### Point defects in crystals that contain tin, with calculated change in volume per atom, density of states near the Fermi level and distance to the site's neighbours

The data cover 9 point defects in crystals that contain tin. Their change in volume per atom, density of states near the Fermi level and distance to the site's neighbours were computed in the unnamed code at the PBEsol level.

| crystal | crystal structure | defect | change in volume (%) | DOS within 0.4 eV of the Fermi level (states/eV per atom) | mean distance to neighbours (Å) |
|---|---|---|---|---|---|
| Si3Sn | Cm | Al-doped, cell of 24 atoms | 0.497 | 0.16 | 2.510 |
| Cu3Sn | P6_3/mmc | Ag-doped, cell of 24 atoms | 1.909 | 0.26 | 2.748 |
| Cd2SnSe2S | P3m1 | 25% Ga | -1.605 | 0.20 | 2.757 |
| Ge5Sn2Pb3 | R3m | 25% Bi | 2.683 | 0.21 | 2.786 |
| NaSn2 | C2/m | In-doped, cell of 24 atoms | -0.591 | 0.21 | 2.909 |
| In3Au2Sn | R3m | Bi-doped, cell of 24 atoms | 1.065 | 0.35 | 2.920 |
| CuAg5Sn2 | Pm | 20% Au | 0.222 | 0.26 | 2.926 |
| HfSn2 | P6_222 | 11.1% Ti | -0.805 | 0.42 | 3.047 |
| Ag5HgSn2 | Pm | 5% Pb | 3.696 | 0.30 | 3.182 |

The largest value of the density of states near the Fermi level is 0.42 states/eV per atom, for HfSn2 with 11.1% Ti. The smallest is 0.16 states/eV per atom, for Al-doped Si3Sn. The distance to the site's neighbours mostly rises with the density of states near the Fermi level. Crystals with a higher density of states near the Fermi level usually show a larger distance to the site's neighbours. Ag-doped Cu3Sn and Ge5Sn2Pb3 with 25% Bi form an exception. The density of states near the Fermi level of Ag-doped Cu3Sn is 0.26 states/eV per atom, against 0.21 states/eV per atom for Ge5Sn2Pb3 with 25% Bi. The distance to the site's neighbours of Ag-doped Cu3Sn is 2.748 Å, which is smaller than the 2.786 Å of Ge5Sn2Pb3 with 25% Bi.